Crystals that contain mercury compared by maximum atomic spin moment, formation energy and band gap on the k-point mesh

We calculated the maximum atomic spin moment, formation energy and band gap on the k-point mesh of 12 crystals that contain mercury with PBE+U, using VASP, and collected the results in the table below. A gap below 0.1 eV counts as zero.

```
crystal,structure,max. spin moment of an atom (μB),formation energy (eV/atom),gap on the k-point mesh (eV)
Eu2NiHg10,I4/mmm,6.8,-0.145,0.0
EuHg2P4,Fddd,6.8,-0.146,0.0
EuHgGe,Imm2,6.8,-0.459,0.0
Li4Eu7Hg4Ge10,Cmmm,6.7,-0.493,0.0
Fe4Hg3O6F6,I-42m,4.1,-1.285,0.2
MnHg2As2O9,I4cm,2.8,-1.254,0.1
CoHgAs2O7,C2/c,2.7,-1.426,1.5
NaNiHgF6,P-31c,2.3,-2.104,2.0
CsVHgF6,Imma,1.9,-2.741,1.1
Ni2HgP2O8,Fddd,1.8,-1.907,2.0
V3CrHgO10,C2/m,1.5,-2.017,0.3
InNiHgO4,Imma,1.5,-1.189,0.0
```

The band gap on the k-point mesh and the formation energy mostly move in opposite directions here. A crystal with a larger band gap on the k-point mesh usually has a lower formation energy. For Ni2HgP2O8 against CsVHgF6 it works the other way: the larger band gap on the k-point mesh belongs to Ni2HgP2O8 (2.0 eV against 1.1 eV), but the formation energy of Ni2HgP2O8 is higher (−1.907 eV/atom against −2.741 eV/atom). Of all the crystals listed, Eu2NiHg10 has the highest formation energy at −0.145 eV/atom, while CsVHgF6 has the lowest at −2.741 eV/atom. On average, the formation energy is −0.311 eV/atom for the 4 crystals that contain europium and −1.740 eV/atom for all others.